The table below lists the density of states near the Fermi level and work function of 6 films with (111) faces, all calculated with optB88-vdW in VASP. Before the calculations, the structures were relaxed with a different method, PBEsol.

| crystal | crystal structure | film | DOS within 0.2 eV of the Fermi level (states/eV per atom) | work function (eV) |
|---|---|---|---|---|
| Fe2Ni3Pt3(111) | – | 8 Å, Pt at the surface | 0.9 | 5.63 |
| NiW3(111) | Cu3Au type | 4.5 Å | 1.1 | 4.93 |
| CoSi2(111) | fluorite | 12.3 Å | 0.5 | 5.21 |
| Ru(111) | fcc | 19.6 Å | 1.2 | 5.22 |
| NiSi2(111) | fluorite | 18.7 Å | 0.3 | 4.74 |
| Nb(111) | bcc | 9.4 Å | 1.4 | 4.06 |

Across the table, the work function ranges from 4.06 eV for Nb(111) to 5.63 eV for Fe2Ni3Pt3(111). Sorting the crystals by work function gives no clear ordering of the density of states near the Fermi level. A similar work function, 5.21 eV for CoSi2(111) and 5.22 eV for Ru(111), does not mean a similar density of states near the Fermi level here: the values are 0.5 states/eV per atom and 1.2 states/eV per atom.